### The mean nearest-neighbour distance and minimum optical phonon frequency of crystals that contain hafnium

Listed here are 8 crystals that contain hafnium with their mean nearest-neighbour distance and minimum optical phonon frequency, all calculated with PET-MAD-S 1.6 using UPET.

```
crystal       structure  mean nearest-neighbour distance (Å)  min. optical phonon at Γ (cm⁻¹)
HfTiIr4           F-43m                               2.7274                          −107.85
Hf2SiSn          P2_1/m                               2.6820                            81.31
Zr3Hf2Ti3Si8       Pmm2                               2.6357                           −95.66
ZrHfSiGe         Pmn2_1                               2.6204                           102.97
ZrHfTa2Si4         Pmmm                               2.6095                           −81.42
HfRuC             P-62m                               2.3629                           119.98
ZrHf4N5            R-3m                               2.2586                            79.34
Hf2N2O           I4/mmm                               2.0254                           157.48
```

Crystals with a larger mean nearest-neighbour distance tend to have a lower minimum optical phonon frequency. Compare Hf2SiSn with ZrHfTa2Si4: the mean nearest-neighbour distance is 2.6820 Å for Hf2SiSn and 2.6095 Å for ZrHfTa2Si4, so larger for Hf2SiSn, whereas the minimum optical phonon frequency of Hf2SiSn, 81.31 cm⁻¹, is higher than that of ZrHfTa2Si4, −81.42 cm⁻¹. Frequencies listed as negative in the table are imaginary. Where they occur, the structure is not stable in the form given.